## Crystals that contain lead, calculated elastic constant C33 and Young's modulus

The table lists 15 crystals that contain lead with their elastic constant C33 and Young's modulus, calculated with PBE in CP2K 2026.2.

<table>
<tr><th>crystal</th><th>structure</th><th>C33 (GPa)</th><th>Young's modulus (GPa)</th></tr>
<tr><td>Ca2PbBr6</td><td>P-3m1</td><td>36.3</td><td>21.80</td></tr>
<tr><td>Ni3SnPbS2</td><td>R-3m</td><td>77.5</td><td>70.82</td></tr>
<tr><td>ZrHfPb2O6</td><td>P4/mmm</td><td>302.1</td><td>215.37</td></tr>
<tr><td>Cd2PbSe3</td><td>P-3m1</td><td>86.3</td><td>67.17</td></tr>
<tr><td>Ca2PbCl6</td><td>P-3m1</td><td>46.8</td><td>30.65</td></tr>
<tr><td>LiPbP</td><td>P4_2/mmc</td><td>49.7</td><td>26.09</td></tr>
<tr><td>SnPb3S4</td><td>P4/mmm</td><td>121.9</td><td>75.09</td></tr>
<tr><td>SiSn2Pb7</td><td>R3m</td><td>52.0</td><td>33.40</td></tr>
<tr><td>SnPb6Te7</td><td>R-3</td><td>58.9</td><td>62.17</td></tr>
<tr><td>HfNbPb2O6</td><td>P4/mmm</td><td>294.4</td><td>150.72</td></tr>
<tr><td>SiPbC2</td><td>I-42d</td><td>239.0</td><td>264.38</td></tr>
<tr><td>Sr2TiPbO6</td><td>P4/mmm</td><td>251.2</td><td>196.23</td></tr>
<tr><td>CdPb2Te2Se</td><td>P-3m1</td><td>63.3</td><td>49.54</td></tr>
<tr><td>YPbPS</td><td>P4/mmm</td><td>157.4</td><td>106.27</td></tr>
<tr><td>SiPbC2</td><td>P6_3mc</td><td>327.4</td><td>240.45</td></tr>
</table>

The elastic constant C33 of SiPbC2 (P6_3mc), 327.4 GPa, is the highest elastic constant C33 in the table. At the other end stands Ca2PbBr6 with 36.3 GPa. The Young's modulus and the elastic constant C33 tend to increase together. SiPbC2 (I-42d) and ZrHfPb2O6 run against this. SiPbC2 (I-42d) has the higher Young's modulus (264.38 GPa against 215.37 GPa), but its elastic constant C33, 239.0 GPa, is lower than the 302.1 GPa of ZrHfPb2O6. Mean elastic constant C33: 282.6 GPa for the 3 crystals that contain oxygen, 109.7 GPa for all others.